Below are the gap between filled and empty levels and maximum atomic spin moment of 8 point defects in crystals that contain oxygen. They come from DD-r2SCANH calculations in the unnamed plane-wave code. We used structures relaxed with r2SCAN.

| crystal | crystal structure | defect | gap between filled and empty levels (eV) | max. spin moment of an atom (μB) |
|---|---|---|---|---|
| CaFeSeO | Pnma | Fe interstitial, cell of 33 atoms | 0.9 | 3.4 |
| MgO | rock salt | Se-doped, cell of 54 atoms | 4.2 | 0.8 |
| LaTaO4 | Cmc2_1 | Ba-doped, cell of 24 atoms | 2.2 | 0.7 |
| SnO2 | rutile | 3.12% As | 2.2 | 0.5 |
| LiNbO3 | R3c | P-doped, cell of 40 atoms | 2.5 | 0.5 |
| GaAgO2 | Pna2_1 | Zn-doped, cell of 32 atoms | 0.6 | 0.3 |
| Ag3SeNO3 | R3c | Br-doped, cell of 32 atoms | 0.0 | 0.3 |
| MgO2 | Pa-3 | Sc-doped, cell of 48 atoms | 0.0 | 0.2 |

Gap between filled and empty levels and maximum atomic spin moment mostly rise together. A larger gap between filled and empty levels usually comes with a larger maximum atomic spin moment. Compare P-doped LiNbO3 with the Fe interstitial in CaFeSeO. The gap between filled and empty levels of P-doped LiNbO3 is larger, at 2.5 eV against 0.9 eV. But its maximum atomic spin moment is smaller, at 0.5 μB against 3.4 μB. The largest maximum atomic spin moment in the table belongs to the Fe interstitial in CaFeSeO (3.4 μB). The smallest maximum atomic spin moment belongs to Sc-doped MgO2 (0.2 μB).